**Data set: maximum gap near the Fermi level and substitution energy of point defects in crystals that contain tungsten**

This data set contains 13 point defects in crystals that contain tungsten. For each, VASP 6.6.1 with PBE+D3(BJ) provides the calculated maximum gap near the Fermi level and substitution energy.

```
crystal     crystal structure                      defect  max. gap near the Fermi level (eV)  substitution energy (eV)
WMoSe4                  P-3m1  Nb-doped, cell of 36 atoms                                0.49                      −0.9
WMoTeSe3                 P3m1  Sb-doped, cell of 36 atoms                                0.51                       1.0
WSe2                 P6_3/mmc   S-doped, cell of 24 atoms                                0.86                      −0.6
W4SeS7                   P3m1  Cl-doped, cell of 48 atoms                                0.29                       1.7
WMoTe4                  P-6m2  Nb-doped, cell of 24 atoms                                0.44                      −0.5
WMoSe2S2                 P3m1   P-doped, cell of 36 atoms                                0.42                       1.2
WS2                  P6_3/mmc   V-doped, cell of 24 atoms                                0.72                      −0.1
WMo2Se3S3                  Cm  As-doped, cell of 27 atoms                                0.62                       1.3
W3MoTe4Se4               Pmm2  As-doped, cell of 24 atoms                                0.35                       0.7
WMoTeS3                  P3m1   V-doped, cell of 24 atoms                                0.22                       0.0
WMo3Se3S5                  Pm  As-doped, cell of 24 atoms                                0.58                       1.4
WMoTe2S2                P-6m2  Al-doped, cell of 24 atoms                                0.46                       1.9
WSeS                     C2/m  Br-doped, cell of 24 atoms                                0.63                       2.0
```

Knowing the substitution energy of a crystal here tells little about its maximum gap near the Fermi level. For the 5 crystals that contain tellurium, the maximum gap near the Fermi level averages 0.40 eV, compared with 0.58 eV for the rest. All defects are neutral. Their energies assume that atoms are exchanged with the pure elements.